### Crystals of space group C222: band gaps

The following table gathers calculated band gaps for 14 crystals of space group C222. The calculations were performed in GPAW at the HSE06@PBE level. The geometries used here are those obtained from an earlier relaxation with r2SCAN. The column giving the mean atomic mass is derived from the formula, not from the calculations.

```json
[
  {"crystal": "WMo2Sn6", "band gap (eV)": 0.6, "mean atomic mass (u)": 120.89},
  {"crystal": "ZnCd3HgTe4Se", "band gap (eV)": 1.0, "mean atomic mass (u)": 119.26},
  {"crystal": "Si2CO6", "band gap (eV)": 8.0, "mean atomic mass (u)": 18.24},
  {"crystal": "ZnCd3PbTe4Se", "band gap (eV)": 0.7, "mean atomic mass (u)": 119.92},
  {"crystal": "ZrHf2O6", "band gap (eV)": 6.1, "mean atomic mass (u)": 60.47},
  {"crystal": "GePb2O6", "band gap (eV)": 2.2, "mean atomic mass (u)": 64.78},
  {"crystal": "AlGa5P6", "band gap (eV)": 2.3, "mean atomic mass (u)": 46.79},
  {"crystal": "Ga2InN3", "band gap (eV)": 1.8, "mean atomic mass (u)": 49.38},
  {"crystal": "HfSi2O6", "band gap (eV)": 6.7, "mean atomic mass (u)": 36.74},
  {"crystal": "MgZnCd3Te4Se", "band gap (eV)": 1.7, "mean atomic mass (u)": 101.63},
  {"crystal": "ZnBeCd3Te4Se", "band gap (eV)": 1.6, "mean atomic mass (u)": 100.10},
  {"crystal": "Al6SbAs4P", "band gap (eV)": 1.8, "mean atomic mass (u)": 51.19},
  {"crystal": "Cd2TeSe", "band gap (eV)": 1.2, "mean atomic mass (u)": 107.85},
  {"crystal": "Zr3HfO8", "band gap (eV)": 6.0, "mean atomic mass (u)": 48.35}
]
```

The band gap is largest for Si2CO6, with 8.0 eV, and smallest for WMo2Sn6, with 0.6 eV. A larger band gap tends to go with a lower mean atomic mass in this table. Compare ZrHf2O6 with AlGa5P6: the band gap is larger for ZrHf2O6 (6.1 eV, against 2.3 eV), whereas the mean atomic mass is higher (60.47 u, against 46.79 u). Averaged over the 5 crystals that contain oxygen, the band gap is 5.8 eV, compared with 1.4 eV for the others.